The following table holds calculated values. It gives the density and volume per atom for 14 crystals that contain caesium. The calculations used PBE in VASP 6.6.1. The mean atomic mass is not a result of the calculations. It follows from the formula of each crystal.

| crystal | structure | density (g/cm³) | mean atomic mass (u) | volume per atom (Å³) |
|---|---|---|---|---|
| CsVH3 | P6_3/mmc | 3.34 | 37 | 18.6 |
| CsWS3 | cubic perovskite | 6.06 | 83 | 22.6 |
| Cs2Be | antifluorite | 2.44 | 92 | 62.2 |
| CsBr2 | fluorite | 3.15 | 98 | 51.5 |
| Cs3Al | Cu3Au type | 2.67 | 106 | 66.2 |
| Cs4H | Pm-3m | 2.34 | 107 | 75.5 |
| Cs3Cu | Cu3Au type | 2.83 | 116 | 67.8 |
| CsAg2 | F-43m | 6.57 | 116 | 29.4 |
| Cs3Ga | P-3m1 | 2.27 | 117 | 85.5 |
| Cs4La3B | Im-3m | 4.32 | 120 | 46.1 |
| CsSb2 | P4/nmm | 4.61 | 125 | 45.2 |
| Cs2I | antifluorite | 3.02 | 131 | 72.1 |
| CsLa5 | P4/mmm | 4.34 | 138 | 52.7 |
| Cs3Ir | P6_3/mmc | 4.62 | 148 | 53.1 |

The highest density belongs to CsAg2. The lowest density belongs to Cs3Ga. As a rule, a larger volume per atom goes with a lower density in this table.

Cs3Ir and CsVH3 form an exception. Cs3Ir has the larger volume per atom of the two, with 53.1 Å³ against 18.6 Å³. Its density, however, is higher, with 4.62 g/cm³ against 3.34 g/cm³. Why is Cs3Ir the denser crystal? Its atoms take up more room than those of CsVH3. But they are also heavier, with a mean mass of 148 u against 37 u. Density equals mean atomic mass over volume per atom. The larger mass outweighs the larger volume. The comparison of Cs2I with Cs2Be also runs against the tendency. The volume per atom is 72.1 Å³ for Cs2I and 62.2 Å³ for Cs2Be, so it is larger for Cs2I. The density is 3.02 g/cm³ for Cs2I and 2.44 g/cm³ for Cs2Be, so it is higher for Cs2I. Cs2I has more volume per atom than Cs2Be. One might expect it to be less dense. Yet its mean atomic mass is 131 u, while that of Cs2Be is 92 u. Because density is mean atomic mass over volume per atom, the heavier atoms make Cs2I denser.